### Volume per atom and maximum atomic spin moment across crystals that contain rhenium

Below are 16 crystals that contain rhenium. The volume per atom and maximum atomic spin moment in the table come from PBE calculations run in VASP 6.6.1. The mean atomic mass is not a calculated result. It follows directly from the chemical formula.

\begin{tabular}{lrrrr}
\hline
crystal & structure & volume per atom (Å³) & max. spin moment of an atom (μB) & mean atomic mass (u) \\
\hline
Co2ReSi7 & Cmcm & 13.5 & 0.0 & 50 \\
CoReB & Pnma & 10.0 & 0.0 & 85 \\
ZrCoRe & Amm2 & 15.7 & 0.0 & 112 \\
Cr3Re3C & Fd-3m & 12.1 & 0.0 & 104 \\
Zr9NiRe4 & P6\_3/mmc & 19.9 & 0.0 & 116 \\
LaFeReSi2 & Imma & 17.4 & 0.3 & 87 \\
Sr2MgReO6 & Fm-3m & 12.7 & 0.7 & 48 \\
FeRe3As10 & P-1 & 18.4 & 0.9 & 97 \\
Fe2Re & P6\_3/mmc & 11.8 & 1.4 & 99 \\
Co21Re2B6 & Fm-3m & 9.8 & 1.7 & 58 \\
MnReMoB2 & Pnnm & 10.5 & 1.9 & 72 \\
TiCr4Re24 & I-43m & 15.2 & 2.2 & 163 \\
K2ReI6 & Fm-3m & 42.4 & 2.3 & 114 \\
LaFe9Co2Re & Imm2 & 13.3 & 2.4 & 73 \\
Mn3In4Ni8Re & Pm-3m & 14.0 & 3.6 & 80 \\
MnIn4Ni8Re3 & Pm-3m & 14.1 & 3.8 & 96 \\
\hline
\end{tabular}

The 3 crystals that contain manganese have a mean maximum atomic spin moment of 3.1 μB, against 0.9 μB for the rest. The mean atomic mass does not follow the maximum atomic spin moment in any clear way across these crystals.